### Minimum direct gaps of crystals of space group Pm

Table entries give the minimum direct gaps for 21 crystals of space group Pm. These values come from HSE06 calculations carried out in VASP 6.6.1. The structures were not relaxed at the level used here. They were relaxed beforehand with PBEsol. Mean atomic masses are taken from the formula of each crystal.

```
crystal,mean atomic mass (u),minimum direct gap (eV)
Ti3Si3N8,24.28,3.07
Sc2In3B3N8,36.18,1.95
La2LuAlO6,57.58,5.02
CsRbGe2Cl6,57.63,4.67
Cd4TeSe2S,95.91,1.39
V3Ga3N8,33.86,1.69
Ga2In2SbAs3,89.45,0.28
TiSi5N8,21.45,3.66
Ba2Sc4ZrHfO12,45.81,5.29
ScInN2,46.95,2.76
ZrGe3O8,36.43,5.24
Ba2SrTi3O9,43.32,3.75
ZnAl6SiN8,22.96,4.20
ZnGa6SiN8,38.99,3.08
La2Br3Cl3,77.99,5.04
NaLiLa2Sn4O12,48.73,3.85
BaCaTi2O6,36.91,3.70
ZrTi2Pb3O9,63.50,3.53
AlIn3As2P2,72.90,1.25
Zr2SnPb3O9,71.12,4.15
In6AsP5,76.56,1.30
```

- The minimum direct gap ranges from 0.28 eV for Ga2In2SbAs3 to 5.29 eV for Ba2Sc4ZrHfO12.
- There is no discernible relation between the mean atomic mass and the minimum direct gap in these data.
- Among the 3 entries that contain arsenic, the mean minimum direct gap is 0.94 eV. Among the other entries, it is 3.67 eV.